Results for crystals that contain oxygen: band gaps

The calculations used PBE+D3 as implemented in SIESTA. They were carried out for 8 crystals that contain oxygen. The table gives the resulting band gaps. The geometries come from a prior relaxation with PBEsol. The mean atomic mass was taken from the formula. The calculations do not affect it. Calculations of this kind leave open whether each crystal can be made. Some of the crystals exist only on paper.

| crystal | band gap (eV) | mean atomic mass (u) |
|---|---|---|
| CdSnO3 (R32) | 0.49 | 55.82 |
| BeSiCO (Amm2) | 0.64 | 16.28 |
| NaLaSn2O6 (I-42m) | 1.85 | 49.53 |
| SnSiO4 (P-42_1m) | 1.87 | 35.13 |
| B6O (R-3m) | 1.97 | 11.55 |
| Li2ZnGeO4 (C2/m) | 2.64 | 26.99 |
| SiGe3O8 (C2) | 3.75 | 31.16 |
| LaBO3 (Pnma) | 4.79 | 39.54 |

The mean atomic mass and the band gap show no clear relation in this table. The mean band gap is 1.40 eV for the 3 crystals that contain tin. For the rest it is 2.76 eV. No crystal in the table exceeds the band gap of LaBO3, which is 4.79 eV. None falls below that of CdSnO3, which is 0.49 eV.